The table gives minimum direct gap and effective electron mass of 14 crystals of three elements. These are calculated values, obtained with rev-vdW-DF2 in CP2K. Geometry relaxation was done with a different method, r2SCAN, before these calculations. Note on the mass column: it is taken from the formula and was not calculated.

| crystal | minimum direct gap (eV) | mean atomic mass (u) | electron mass (mₑ) |
|---|---|---|---|
| Hf3Si3N8 (R3) | 2.80 | 52.27 | 0.90 |
| CaTiO3 (cubic perovskite) | 2.34 | 27.19 | 0.54 |
| Si3SnO8 (P2/m) | 3.03 | 27.58 | 0.41 |
| Si3GeO8 (C2) | 4.75 | 23.74 | 0.57 |
| Si3GeO8 (P2/m) | 3.90 | 23.74 | 0.46 |
| CaSnO3 (cubic perovskite) | 2.54 | 41.36 | 0.21 |
| Si2SnO6 (C222) | 3.40 | 30.10 | 0.59 |
| Tl2SiF6 (Fm-3m) | 4.78 | 61.20 | 0.54 |
| HfGeTe4 (Cmc2_1) | 0.51 | 126.92 | 0.33 |
| Sc5BN6 (P3m1) | 1.92 | 26.64 | 0.36 |
| Ga7As6P (R3m) | 0.44 | 69.18 | 0.03 |
| Lu2H2C (I-4m2) | 1.37 | 72.79 | 1.65 |
| Zn3Te2Se (P3m1) | 0.42 | 88.39 | 0.08 |
| Si5GeN8 (Pm) | 4.26 | 23.22 | 0.46 |

The minimum direct gap ranges from 0.42 eV for Zn3Te2Se to 4.78 eV for Tl2SiF6. Sorting by mean atomic mass roughly reverses the order by minimum direct gap. A higher mean atomic mass mostly means a smaller minimum direct gap. The trend fails for Tl2SiF6 and Sc5BN6. Of the two, Tl2SiF6 has the higher mean atomic mass, at 61.20 u against 26.64 u. Yet its minimum direct gap of 4.78 eV is larger than the 1.92 eV of Sc5BN6. Mean minimum direct gap: 3.85 eV for the 7 crystals that contain silicon, 1.36 eV for the rest.